## The ionisation energy, electron affinity and minimum direct gap of films with (110) faces from calculation

All values in the table were calculated with PBE in CP2K and give the ionisation energy, electron affinity and minimum direct gap of 14 films with (110) faces. The calculations use structures previously relaxed with PBEsol.

```
crystal,crystal structure,film,ionisation energy (eV),electron affinity (eV),minimum direct gap (eV)
Ga5In2N7(110),–,"11 Å, In at the surface",4.653,4.382,0.271
Zn2SiO4(110),I-42d,5.0 Å,7.640,4.834,2.806
Mg4ZnO5(110),I4/m,18.9 Å,4.733,2.249,2.895
Ta2O5(110),Cmmm,7.3 Å,6.689,3.937,3.530
In5Sb2As3(110),–,"11 Å, Sb at the surface",4.434,4.003,0.430
YScInN3(110),I4mm,4.7 Å,3.551,2.913,0.638
NaLiCl2(110),P4/mmm,8.1 Å,6.784,1.373,5.411
ZrSiO4(110),F-43m,11.7 Å,5.434,4.348,1.085
SnSiO4(110),C222_1,10.2 Å,8.581,6.106,2.697
Y2Si2O7(110),C2/m,16.1 Å,6.328,1.982,4.345
Pb2TeSe(110),Pmc2_1,12.7 Å,4.516,3.815,0.702
Sc2AlGaN4(110),P4/mmm,10.8 Å,3.760,3.325,0.434
SiGe(110),zinc blende,"7.9 Å, H-capped",4.660,3.292,1.368
GaN(110),zinc blende,4.8 Å,5.579,4.266,1.771
```

A larger minimum direct gap mostly goes with a higher ionisation energy. Y2Si2O7(110) runs against this tendency: its minimum direct gap is larger than that of SnSiO4(110) (4.345 eV vs. 2.697 eV), but its ionisation energy is lower (6.328 eV vs. 8.581 eV). For the 3 crystals that contain indium, the mean minimum direct gap is 0.446 eV, compared with 2.459 eV for the rest.